Band gap and effective hole mass of crystals that contain magnesium from calculation

Below are 11 crystals that contain magnesium. Their band gap and effective hole mass come from PBEsol calculations carried out in GPAW 26.7.0.

| crystal | structure | band gap (eV) | hole mass (mₑ) |
|---|---|---|---|
| Mg3Ag2Se4 | P-43m | 0.7 | 0.20 |
| MgHgS2 | P3m1 | 0.8 | 0.32 |
| MgZn2CdSeS3 | Cm | 1.6 | 0.39 |
| Mg3Te2Se | P-6m2 | 0.5 | 0.39 |
| Mg3Te2Se | I-4m2 | 2.1 | 0.43 |
| Mg4As2Te | P-6m2 | 0.7 | 0.54 |
| KMgH3 | cubic perovskite | 2.4 | 0.65 |
| MgHCl | P6_3/mmc | 2.9 | 0.80 |
| Mg2AlCuS4 | I-42m | 2.0 | 1.14 |
| MgAlNO | Pmc2_1 | 2.8 | 1.43 |
| Mg3CdO4 | P-43m | 2.0 | 1.48 |

Crystals with a larger effective hole mass mostly have a larger band gap as well. The tendency does not hold for Mg3CdO4 and MgHCl. Although Mg3CdO4 has the larger effective hole mass, 1.48 mₑ compared with 0.80 mₑ, its band gap of 2.0 eV is smaller than the 2.9 eV of MgHCl. A second case of this kind involves Mg4As2Te and MgZn2CdSeS3. Here Mg4As2Te has the larger effective hole mass (0.54 mₑ versus 0.39 mₑ), and still the band gap of Mg4As2Te, 0.7 eV, is smaller than that of MgZn2CdSeS3, 1.6 eV. Of all entries, MgHCl has the largest band gap (2.9 eV) and Mg3Te2Se (P-6m2) has the smallest (0.5 eV).

PBEsol usually underestimates band gaps compared with measurement.